## Crystals of space group P4/mmm: maximum zone-centre phonon frequency without LO shift and volume per atom

Listed below are 7 crystals of space group P4/mmm with their maximum zone-centre phonon frequency without LO shift and volume per atom, each worked out in UPET with PET-OMat-S.

```
crystal,"max. phonon at Γ, no LO shift (cm⁻¹)",volume per atom (Å³)
Ti4CN3,626,9.8
TaMoC2,563,10.8
La2ScVO6,758,13.0
Lu3InN4,553,13.4
NiAg,223,14.1
Ti2NiMo,295,14.7
Ta2VMo3,287,16.1
```

As a rule of thumb, the maximum zone-centre phonon frequency without LO shift tends to be lower where the volume per atom is larger. There are exceptions. La2ScVO6 goes against this: its volume per atom is larger than that of Ti4CN3 (13.0 Å³ against 9.8 Å³), yet its maximum zone-centre phonon frequency without LO shift is higher (758 cm⁻¹ against 626 cm⁻¹). Of all the crystals in the table, La2ScVO6 has the highest maximum zone-centre phonon frequency without LO shift at 758 cm⁻¹, while NiAg has the lowest maximum zone-centre phonon frequency without LO shift at 223 cm⁻¹.